# Crystals that contain oxygen: band gaps

10 crystals that contain oxygen. Columns: band gaps. Values calculated with PBEsol, run in CP2K. Before the runs, all structures had been relaxed with r2SCAN. The mean atomic mass column comes from the formula, not from the calculations.

```
crystal,mean atomic mass (u),band gap (eV)
NbSnPb2O6 (P4/mmm),72.2,0.00
CeCdCuO4 (I4mm),54.3,0.00
VInAg2O5 (P4mm),51.3,0.00
Ti2SnPbO6 (Amm2),51.8,1.48
SrHfAl2O6 (P4/mmm),41.6,2.15
ZrHfGeO6 (P3m1),48.7,2.18
HfPbO3 (I4/m),86.7,2.21
Zr2HfTiO8 (P2/m),44.7,2.29
Sr2HfSnO6 (P4/mmm),56.8,2.62
Mg3Hf2O7 (Cmc2_1),45.2,4.40
```

In this set, band gap does not follow mean atomic mass in any clear way. Zr2HfTiO8 and Mg3Hf2O7 match closely in mean atomic mass (44.7 u vs 45.2 u) while differing in band gap (2.29 eV vs 4.40 eV). The 6 crystals that contain hafnium average 2.64 eV in band gap. The others average 0.37 eV. Not all of these crystals are necessarily makeable. This type of calculation does not decide that, and some exist only on paper.